Calculated density of states near the Fermi level and maximum atomic spin moment of films that contain niobium

Calculations with r2SCAN in VASP yield the density of states near the Fermi level and maximum atomic spin moment of 11 films that contain niobium, which the table collects. The structures entering these calculations are those obtained earlier by relaxation with PBEsol.

```
crystal            crystal structure                     film  DOS within 0.2 eV of the Fermi level (states/eV per atom)  max. spin moment of an atom (μB)
NbMnIr2(101)                       –   9 Å, Mn at the surface                                                        0.8                               3.9
NbMnP(010)                      Pnma                    5.4 Å                                                        0.7                               3.4
NbCrSi4(0001)                      –   9 Å, Cr at the surface                                                        0.6                               3.1
NbCrAlC(11-20)                 P-6m2                    6.0 Å                                                        0.5                               2.8
Nb3V2Rh5(101)                      –   11 Å, V at the surface                                                        0.8                               2.0
NbVIr2(101)                        –    9 Å, V at the surface                                                        0.8                               1.7
NbVO4(010)                      Pmma                    7.8 Å                                                        0.3                               1.7
NbVN2(100)                      Imm2                    7.1 Å                                                        0.2                               1.6
Nb3MoN4(10-10)                     –  10 Å, Mo at the surface                                                        0.2                               1.2
TiNbO4(010)                     Pnc2                    7.0 Å                                                        0.2                               1.0
Ti3Nb3Se2O10(100)                  –  10 Å, Se at the surface                                                        0.4                               0.8
```

On the whole, a larger maximum atomic spin moment goes with a higher density of states near the Fermi level. NbCrSi4(0001) and NbVIr2(101) depart from this pattern. The maximum atomic spin moment is larger for NbCrSi4(0001) (3.1 μB) than for NbVIr2(101) (1.7 μB), yet the density of states near the Fermi level of NbCrSi4(0001), at 0.6 states/eV per atom, is lower than the 0.8 states/eV per atom found for NbVIr2(101). The comparison of NbVN2(100) with Ti3Nb3Se2O10(100) gives one more exception. The maximum atomic spin moment is larger for NbVN2(100) (1.6 μB) than for Ti3Nb3Se2O10(100) (0.8 μB), whereas NbVN2(100)'s density of states near the Fermi level of 0.2 states/eV per atom is lower than the 0.4 states/eV per atom found for Ti3Nb3Se2O10(100). The largest maximum atomic spin moment in the table belongs to NbMnIr2(101), the smallest maximum atomic spin moment to Ti3Nb3Se2O10(100). A mean maximum atomic spin moment of 1.2 μB is found for the 3 crystals that contain oxygen, compared with 2.5 μB for the rest.